The table below lists the density of states near the Fermi level, degree of spin polarisation near the Fermi level and net spin moment per atom of 9 crystals that contain iron, all calculated with TPSS in VASP 6.6.1. Structural relaxation had been carried out earlier with LDA, and the relaxed structures were used as given.

```
crystal,DOS within 0.2 eV of the Fermi level (states/eV per atom),degree of spin polarisation (%),net moment per atom (μB)
CrFePd6 (I4mm),0.89,16,0.85
SrFe2PbO6 (P4/mmm),0.24,23,0.69
TiFeIrRe (P4mm),0.66,26,0.39
TiFeNiRe (P4mm),1.11,1,0.35
FeHO2 (Pmn2_1),0.26,100,0.25
SrZrFe2O6 (P4/mmm),0.50,80,0.22
FeHS2 (Pnnm),0.28,22,0.22
SrHfFe2O6 (P4/mmm),0.48,82,0.22
FeHSe2 (Pnnm),0.29,0,0.22
```

In this table, the net spin moment per atom and the density of states near the Fermi level showed no clear relation. A mean net spin moment per atom of 0.23 μB was found for the 3 crystals that contain hydrogen, and one of 0.45 μB for all others.